This table holds calculated values for 8 point defects in crystals that contain cobalt. It gives their maximum shift of a host atom and maximum atomic spin moment. LDA in VASP 6.6.1 was used.

```
crystal,crystal structure,defect,max. shift of a host atom (Å),max. spin moment of an atom (μB)
Na2FeCoF6,C2/m,"Na vacancy, cell of 29 atoms",0.21,3.83
MnCo2Si,Heusler,"Mn vacancy, cell of 31 atoms",0.04,2.74
Al2CoO4,spinel,"O vacancy, cell of 27 atoms",0.27,2.42
CoNiCu,P3m1,"Co-on-Cu antisite, cell of 27 atoms",0.03,1.49
CoIrRu,P3m1,"Ru vacancy, cell of 26 atoms",0.07,0.92
Al2CoCu,P4/mmm,"Co-on-Al antisite, cell of 32 atoms",0.08,0.77
TaCo3CuW,R3m,"Co-on-Ta antisite, cell of 24 atoms",0.28,0.69
NbAlCo6,P4/mmm,"Al-on-Nb antisite, cell of 32 atoms",0.04,0.62
```

The maximum atomic spin moment varies without a clear pattern as the maximum shift of a host atom changes. The maximum shift of a host atom is largest for the Co-on-Ta antisite in TaCo3CuW (0.28 Å) and smallest for the Co-on-Cu antisite in CoNiCu (0.03 Å).